### Lattice thermal conductivity at 300 K and Debye temperature of crystals that contain sulfur

For 7 crystals that contain sulfur, the lattice thermal conductivity at 300 K and Debye temperature were calculated with PET-OMat-S using UPET, and the results are given below.

| crystal | lattice thermal conductivity at 300 K (W/(m K)) | elastic Debye temperature (K) |
|---|---|---|
| Cd2SeS (P3m1) | 9.44 | 198 |
| LiIrS2 (P-3m1) | 12.16 | 314 |
| NaInS2 (R-3m) | 2.06 | 314 |
| Zn4SeS3 (P-43m) | 17.36 | 330 |
| MgS (wurtzite) | 33.62 | 348 |
| ZnS (P6_3mc) | 26.87 | 358 |
| FeSeS (P2_12_12) | 15.82 | 542 |

The Debye temperature ranges from 198 K for Cd2SeS to 542 K for FeSeS. The lattice thermal conductivity at 300 K and the Debye temperature largely increase together: the higher the Debye temperature, the higher the lattice thermal conductivity at 300 K in most cases. An exception to this tendency is FeSeS: its Debye temperature is higher than that of MgS (542 K against 348 K), yet its lattice thermal conductivity at 300 K is lower (15.82 W/(m K) against 33.62 W/(m K)).